The table below lists the mean nearest-neighbour distance, formation energy and band gap of 9 crystals that contain magnesium. All values were calculated with r2SCAN in VASP.

| crystal | structure | mean nearest-neighbour distance (Å) | formation energy (eV/atom) | band gap (eV) |
|---|---|---|---|---|
| La2MgGeO6 | P4/mmm | 2.038 | −3.0804 | 3.5 |
| BaMg2O3 | Immm | 2.149 | −2.9152 | 3.7 |
| MgGeSbAs | P1 | 2.537 | −0.1689 | 0.0 |
| Mg3BiAs2P | P-6m2 | 2.557 | −0.2620 | 0.0 |
| Mg4Pd | Ccce | 2.631 | −0.1620 | 0.0 |
| Ca2Mg4Se3S3 | P2/m | 2.717 | −1.7992 | 3.1 |
| Mg5CdTe6 | Cm | 2.799 | −0.9746 | 2.6 |
| Mg4CdTe5 | R3m | 2.801 | −0.9577 | 2.2 |
| MgBi2 | Cmcm | 3.107 | −0.0179 | 0.0 |

- It can be seen that band gap and formation energy mostly run in opposite directions: the crystals with a larger band gap usually have a lower formation energy.
- The trend does not hold everywhere. Compared with La2MgGeO6, BaMg2O3 has a larger band gap (3.7 eV against 3.5 eV), but its formation energy is higher (−2.9152 eV/atom against −3.0804 eV/atom).
- For MgBi2, the formation energy is highest in the table, at −0.0179 eV/atom. For La2MgGeO6, it is lowest, at −3.0804 eV/atom.